## Defect formation energy and outward shift of the neighbours of point defects in crystals that contain zirconium: calculated values

Scope: 18 point defects in crystals that contain zirconium. Quantities: defect formation energy and outward shift of the neighbours. Method: SevenNet-l3i5, run in SevenNet.

| crystal | crystal structure | defect | defect formation energy (eV) | mean outward shift of neighbours (Å) |
|---|---|---|---|---|
| ZrGe5N8 | R-3m | Zr-on-Ge antisite (4-fold site), cell of 28 atoms | −2.961 | 0.1 |
| Zr2HfTiO8 | I-4 | Hf-on-Zr antisite (8-fold site), cell of 24 atoms | −0.537 | 0.0 |
| ZrTi3Si8 | Cm | Zr-on-Ti antisite (site 1 of 2), cell of 24 atoms | 0.044 | 0.1 |
| ZrAs | P6_3/mmc | As vacancy (site 1 of 2), cell of 31 atoms | 0.559 | −0.1 |
| ZrTaN2 | P-6m2 | Ta-on-Zr antisite, cell of 36 atoms | 1.347 | 0.0 |
| Zr2HfMoB8 | Pmmm | B vacancy (site 1 of 2), cell of 23 atoms | 1.519 | 0.1 |
| ZrTiInN | P-6m2 | In-on-Ti antisite, cell of 32 atoms | 2.906 | 0.2 |
| Zr2Hf3N5 | R-3m | N vacancy (next to 3 Hf and 3 Zr), cell of 29 atoms | 3.145 | 0.0 |
| Zr4CN3 | Pm-3m | N vacancy, cell of 31 atoms | 3.172 | 0.0 |
| Zr2Ti2CN3 | R3m | N vacancy (site 2 of 3), cell of 31 atoms | 3.211 | 0.0 |
| Zr6CN5 | P2/m | N vacancy (site 3 of 3), cell of 23 atoms | 3.268 | 0.0 |
| Zr3Si3N8 | R3 | N vacancy (next to 1 Si), cell of 27 atoms | 3.316 | −0.1 |
| ZrTaS4 | – | Zr vacancy, sheet, cell of 35 atoms | 4.415 | 0.0 |
| Zr2HfSiO8 | I-4 | O vacancy (4-fold site), cell of 23 atoms | 5.756 | −0.3 |
| ZrHfO4 | Cmmm | O vacancy (next to 2 Hf and 1 Zr), cell of 23 atoms | 6.899 | 0.0 |
| Zr6C5N | P-3m1 | Zr vacancy (site 3 of 3), cell of 35 atoms | 7.854 | 0.1 |
| ZrTi3O8 | Cmmm | Ti vacancy (site 2 of 2), cell of 23 atoms | 14.359 | 0.1 |
| Zr3TiO8 | I-42m | Zr vacancy (8-fold site), cell of 23 atoms | 15.492 | 0.2 |

In this table, the outward shift of the neighbours and the defect formation energy show no clear relation. The defect formation energy is highest for the Zr vacancy in Zr3TiO8, at 15.492 eV, and lowest for the Zr-on-Ge antisite in ZrGe5N8, at −2.961 eV. The defects are neutral. Their energies are for atoms exchanged with the pure elements.